Listed here are 13 point defects in crystals that contain magnesium with their maximum shift of a host atom and outward shift of the neighbours. These are calculated values, obtained with PBEsol in VASP, not measurements.

| crystal | crystal structure | defect | max. shift of a host atom (Å) | mean outward shift of neighbours (Å) |
|---|---|---|---|---|
| MgZnHgTe3 | P3m1 | Hg vacancy, cell of 23 atoms | 0.331 | -0.30 |
| MgCd2Hg3Te6 | P3m1 | Cd vacancy (site 2 of 2), cell of 35 atoms | 0.421 | -0.29 |
| MgZnAl4O8 | F-43m | O vacancy (next to 3 Al and 1 Mg), cell of 27 atoms | 0.189 | -0.05 |
| Y2Mg | R32 | Mg-on-Y antisite (next to 6 Mg and 6 Y), cell of 24 atoms | 0.053 | -0.02 |
| Mg7Al | P-6m2 | Al vacancy, cell of 47 atoms | 0.027 | 0.00 |
| Sr4LiMg | I422 | Mg vacancy, cell of 23 atoms | 0.268 | 0.04 |
| Mg4ZnCdAs4 | P1 | Cd-on-As antisite (next to 1 Cd, 4 Mg and 2 Zn), cell of 30 atoms | 0.286 | 0.05 |
| Mg3Mn2O5 | C2/m | Mn-on-Mg antisite (site 2 of 2), cell of 30 atoms | 0.059 | 0.05 |
| MgZn3SeS3 | R3m | Mg-on-Zn antisite (next to 3 S and 1 Se), cell of 32 atoms | 0.094 | 0.08 |
| MgTi2NiO6 | R3 | Mg-on-Ti antisite (site 1 of 2), cell of 40 atoms | 0.168 | 0.11 |
| CaMgC2O6 | R-3 | Mg vacancy, cell of 39 atoms | 0.192 | 0.16 |
| MgHgTe2 | R3m | Te-on-Hg antisite, cell of 28 atoms | 0.294 | 0.17 |
| MgSO4 | Cmcm | Mg-on-S antisite, cell of 36 atoms | 0.461 | 0.41 |

The outward shift of the neighbours does not follow the maximum shift of a host atom in any clear way across the crystals listed. A mean outward shift of the neighbours of -0.14 Å is found for the 3 crystals that contain tellurium, against 0.08 Å for all other crystals in the table. The outward shift of the neighbours ranges from -0.30 Å for the Hg vacancy in MgZnHgTe3 to 0.41 Å for the Mg-on-S antisite in MgSO4.